The following table gives effective electron mass, effective hole mass and band gap for 8 crystals that contain selenium. The values were obtained with optB88-vdW, as implemented in CP2K. Before these calculations, all structures had been relaxed with PBE+D3(BJ). The column with the mean atomic mass follows from the formula alone.

| crystal | structure | electron mass (mₑ) | hole mass (mₑ) | mean atomic mass (u) | band gap (eV) |
|---|---|---|---|---|---|
| Sn3SeS5 | P3m1 | 0.37 | 0.58 | 66.2 | 0.74 |
| Hf3Se2S4 | P-3m1 | 0.55 | 0.31 | 91.3 | 0.63 |
| In3Se2S | Cm | 0.08 | 0.12 | 89.1 | 0.36 |
| Bi2SeO5 | Aem2 | 0.62 | 1.62 | 72.1 | 2.75 |
| ScSbTeSe2 | R3m | 0.56 | 0.48 | 90.5 | 0.55 |
| Sb8Te3Se9 | Pm | 0.15 | 0.77 | 103.4 | 0.53 |
| Hf2Se3S | P3m1 | 0.47 | 0.27 | 104.3 | 0.39 |
| GaInSe2 | P6_3mc | 0.07 | 0.12 | 85.6 | 0.33 |

As a tendency, the band gap is larger for the crystals with a larger effective hole mass. Sb8Te3Se9 and Hf3Se2S4 run against this tendency. The effective hole mass is 0.77 mₑ for Sb8Te3Se9 and 0.31 mₑ for Hf3Se2S4, but the band gap of Sb8Te3Se9, 0.53 eV, is smaller than that of Hf3Se2S4, 0.63 eV.